### Calculated formation energy and mean nearest-neighbour distance of crystals that contain lithium

Values of formation energy and mean nearest-neighbour distance for 9 crystals that contain lithium are given below. They were calculated with MACE at the MACE-MPA-0 level. The atomic mass column is taken from the formula. It was not calculated.

| crystal | structure | mean atomic mass (u) | formation energy (eV/atom) | mean nearest-neighbour distance (Å) |
|---|---|---|---|---|
| Na5Li3O4 | P-43m | 16.6 | -1.4222 | 2.29 |
| Li2CdSiO4 | Pmm2 | 27.3 | -2.0092 | 1.91 |
| Li3SbS4 | I-42m | 33.9 | -0.8573 | 2.40 |
| Li2CuGe | F-43m | 37.5 | -0.3243 | 2.59 |
| LiCo6P4 | P-6m2 | 44.0 | -0.6429 | 2.25 |
| LiY2Si2 | P4/mbm | 48.2 | -0.6892 | 2.70 |
| LiTa2AgO6 | R-3 | 57.3 | -2.4928 | 2.05 |
| Li2CdGe2Sn | R3m | 65.0 | -0.1891 | 2.68 |
| LiNbSe3 | R3c | 67.4 | -0.7357 | 2.50 |

- Li2CdGe2Sn has the highest formation energy in the table, at -0.1891 eV/atom. LiTa2AgO6 has the lowest, at -2.4928 eV/atom.
- Where the mean nearest-neighbour distance is larger, the formation energy is mostly higher too.
- An exception: Li3SbS4 has a larger mean nearest-neighbour distance than LiCo6P4 (2.40 Å against 2.25 Å), yet its formation energy of -0.8573 eV/atom is lower than the -0.6429 eV/atom of LiCo6P4.
- Another case is LiY2Si2 compared with Li2CuGe. LiY2Si2 has the larger mean nearest-neighbour distance of the two, 2.70 Å, while Li2CuGe has 2.59 Å. However, the formation energy of LiY2Si2 is -0.6892 eV/atom, which is lower than the value for Li2CuGe, -0.3243 eV/atom.
- Averaged over the 3 crystals that contain oxygen, the formation energy is -1.9747 eV/atom. Over the remaining crystals it is -0.5731 eV/atom.

Calculations of this kind do not show whether all of these crystals can be made. Some exist only on paper.